# Mean nearest-neighbour distance, surface energy, ionisation energy and electron affinity of films with (10-10) faces

The mean nearest-neighbour distance, surface energy, ionisation energy and electron affinity of 10 films with (10-10) faces were calculated with r2SCAN in VASP and are gathered in the table that follows.

\begin{tabular}{lrrrrrr}
\hline
crystal & crystal structure & film & mean nearest-neighbour distance (Å) & surface energy (J/m²) & ionisation energy (eV) & electron affinity (eV) \\
\hline
ScAl2GaO6(10-10) & P-3m1 & 5.4 Å & 1.8493 & 1.176 & 6.6 & 3.8 \\
ZnO(10-10) & wurtzite & 11.2 Å & 1.9226 & 1.116 & 5.9 & 4.6 \\
BeS(10-10) & wurtzite & 11.8 Å & 2.0558 & 0.622 & 6.6 & 2.7 \\
Al2Ga3SbAs3N3(10-10) & P31m & 15.4 Å & 2.1122 & -0.690 & 4.5 & 4.2 \\
ZnS(10-10) & P6\_3mc & 7.7 Å & 2.2165 & 0.894 & 5.3 & 3.9 \\
Ga6SbAs5(10-10) & P31m & 12.1 Å & 2.4484 & 0.612 & 5.1 & 3.8 \\
HgS(10-10) & wurtzite & 7.2 Å & 2.4849 & 0.192 & 5.7 & 4.8 \\
Cd2SeS(10-10) & P6\_3mc & 3.7 Å & 2.4907 & 0.317 & 5.8 & 3.8 \\
InAs(10-10) & wurtzite & 14.9 Å & 2.6181 & 0.498 & 5.1 & 4.4 \\
HgTe(10-10) & wurtzite & 15.9 Å & 2.8070 & 0.122 & 5.1 & 4.7 \\
\hline
\end{tabular}

Sorting the table by mean nearest-neighbour distance shows the surface energy changing in the opposite direction in most cases, if not in all. Among the crystals that break the pattern are InAs(10-10) and Al2Ga3SbAs3N3(10-10), where a larger mean nearest-neighbour distance for InAs(10-10) (2.6181 Å against 2.1122 Å) goes with a higher surface energy (0.498 J/m² against -0.690 J/m²). The largest mean nearest-neighbour distance in the set belongs to HgTe(10-10) (2.8070 Å), and the smallest belongs to ScAl2GaO6(10-10) (1.8493 Å).